We calculated density, shear modulus and Poisson's ratio for 9 crystals that contain aluminium with PBEsol, using the unnamed plane-wave code, and put the results in the table below.

| crystal | density (g/cm³) | shear modulus (GPa) | Poisson's ratio |
|---|---|---|---|
| NaZn2AlTe4 (I-42m) | 4.7 | 11.5 | 0.37 |
| AlInBi2 (Amm2) | 8.5 | 24.8 | 0.29 |
| V12AlSn3 (Fm-3) | 7.2 | 27.5 | 0.42 |
| Al3GaCd4As4S4 (R3m) | 4.5 | 28.4 | 0.31 |
| BaAlSi (P-6m2) | 4.0 | 39.1 | 0.20 |
| Al2GaInP4 (Pm) | 3.5 | 41.8 | 0.28 |
| Al2AsP (R-3m) | 3.9 | 48.6 | 0.29 |
| Li3Al2GaO6 (C2/m) | 4.0 | 96.6 | 0.22 |
| Ti3Al3C5 (P6_3/mmc) | 4.1 | 155.1 | 0.21 |

Crystals with a higher Poisson's ratio mostly have a lower shear modulus. Al2AsP and BaAlSi don't follow the trend. The Poisson's ratio of Al2AsP is 0.29, that of BaAlSi 0.20, yet Al2AsP has the higher shear modulus: 48.6 GPa against 39.1 GPa. The range of Poisson's ratio runs from 0.20 for BaAlSi up to 0.42 for V12AlSn3.